This table presents the density, mean nearest-neighbour distance and lattice parameter c of 8 crystals of space group P-4 that contain oxygen. The values were computed with SevenNet-0 using SevenNet.

```json
[
  {"crystal": "LiI3O8", "density (g/cm³)": 4.5, "mean nearest-neighbour distance (Å)": 1.88, "c (Å)": 6.043},
  {"crystal": "NaLiI6O16", "density (g/cm³)": 4.4, "mean nearest-neighbour distance (Å)": 1.89, "c (Å)": 6.098},
  {"crystal": "NaI3O8", "density (g/cm³)": 4.2, "mean nearest-neighbour distance (Å)": 1.90, "c (Å)": 6.104},
  {"crystal": "Si6GeCO16", "density (g/cm³)": 2.5, "mean nearest-neighbour distance (Å)": 1.58, "c (Å)": 7.151},
  {"crystal": "TiSi3O8", "density (g/cm³)": 2.0, "mean nearest-neighbour distance (Å)": 1.64, "c (Å)": 7.748},
  {"crystal": "LaSc2Al2Bi3O12", "density (g/cm³)": 7.5, "mean nearest-neighbour distance (Å)": 2.04, "c (Å)": 7.921},
  {"crystal": "La3Sc2Al2BiO12", "density (g/cm³)": 6.5, "mean nearest-neighbour distance (Å)": 2.05, "c (Å)": 7.923},
  {"crystal": "Ti3SnO8", "density (g/cm³)": 2.2, "mean nearest-neighbour distance (Å)": 1.83, "c (Å)": 8.520}
]
```

The mean nearest-neighbour distance ranges from 1.58 Å for Si6GeCO16 to 2.05 Å for La3Sc2Al2BiO12. A larger mean nearest-neighbour distance is usually accompanied by a higher density in this table. Not every pair follows the trend. NaI3O8, whose mean nearest-neighbour distance is larger than that of LiI3O8 (1.90 Å versus 1.88 Å), has a density of 4.2 g/cm³, which is lower than the 4.5 g/cm³ found for LiI3O8.